The table lists the surface energy, density of states near the Fermi level and work function of 6 films with (010) faces that contain tin, calculated with PBEsol in SIESTA.

```
crystal	crystal structure	film	surface energy (J/m²)	DOS within 0.2 eV of the Fermi level (states/eV per atom)	work function (eV)
In2Sn(010)	C2/m	6.7 Å	0.48	0.461	3.9
CuAuSn8(010)	C222	11.6 Å	0.53	0.477	4.0
AuPdSn8(010)	C222	11.6 Å	0.54	0.448	4.0
SrScSi2Sn2(010)	Amm2	8.5 Å	0.68	0.469	3.3
InPtSn(010)	Pmmn	4.5 Å	0.97	0.474	4.3
Y2Al3SiSn(010)	Cm	4.1 Å	1.31	0.642	3.9
```

The work function ranges from 3.3 eV for SrScSi2Sn2(010) to 4.3 eV for InPtSn(010). Compared crystal by crystal, density of states near the Fermi level and work function follow no recognizable pattern.